For 7 crystals with the half-Heusler structure that contain arsenic, we calculated the formation energy, band gap and mean nearest-neighbour distance with r2SCAN, using VASP 6.6.1. The results are collected in the table below.

```
crystal  formation energy (eV/atom)  band gap (eV)  mean nearest-neighbour distance (Å)
TiRhAs                      -1.0191          1.044                                2.538
TiIrAs                      -0.9879          1.123                                2.557
LiZnAs                      -0.6438          1.229                                2.558
HfIrAs                      -1.0354          0.000                                2.637
ZrIrAs                      -1.0872          0.646                                2.653
ZnAuAs                       0.0756          0.000                                2.663
YPtAs                       -1.2828          0.000                                2.766
```

YPtAs has the largest mean nearest-neighbour distance in the table, at 2.766 Å, and TiRhAs has the smallest mean nearest-neighbour distance, at 2.538 Å. The band gap and the mean nearest-neighbour distance largely run against each other here: a larger band gap usually comes with a smaller mean nearest-neighbour distance. One exception is given by LiZnAs and TiRhAs: the band gap is larger for LiZnAs (1.229 eV) than for TiRhAs (1.044 eV), while the mean nearest-neighbour distance is larger for LiZnAs (2.558 Å) than for TiRhAs (2.538 Å). For TiIrAs 2.557 Å, ZrIrAs 2.653 Å, HfIrAs 2.637 Å, which differ only in one element taken further down the same group, the mean nearest-neighbour distance follows no single direction.